The following table gives electron affinity, mean nearest-neighbour distance, ionisation energy and band gap for 6 films that contain aluminium, as calculated by VASP at the PBEsol level.

| crystal | crystal structure | film | electron affinity (eV) | mean nearest-neighbour distance (Å) | ionisation energy (eV) | band gap (eV) |
|---|---|---|---|---|---|---|
| AlAgO2(11-20) | R-3m | 8.6 Å | 3.724 | 1.90 | 5.201 | 1.48 |
| AlIn2SbAs2(010) | Imm2 | 8.7 Å | 4.033 | 2.59 | 4.701 | 0.67 |
| Al2SiGeO7(010) | Cm | 7.8 Å | 4.539 | 1.72 | 7.412 | 2.87 |
| Al3InN4(010) | Cm | 8.0 Å | 3.860 | 1.88 | 5.494 | 1.63 |
| Al3In2As2P3(11-20) | R3m | 4.0 Å | 3.766 | 2.37 | 5.644 | 1.88 |
| Al2O3(0001) | – | 13 Å, Al at the surface | 1.687 | 1.82 | 6.602 | 4.91 |

Of all entries, Al2O3(0001) has the largest band gap, at 4.91 eV, and AlIn2SbAs2(010) the smallest, at 0.67 eV. Crystals with a larger band gap tend to have a higher ionisation energy. One exception: band gap is 4.91 eV for Al2O3(0001) and 2.87 eV for Al2SiGeO7(010), while ionisation energy is 6.602 eV for Al2O3(0001) and 7.412 eV for Al2SiGeO7(010), so the ionisation energy of Al2O3(0001) is lower despite its larger band gap. The 3 crystals that contain indium have a mean band gap of 1.39 eV. For the others, the mean is 3.09 eV.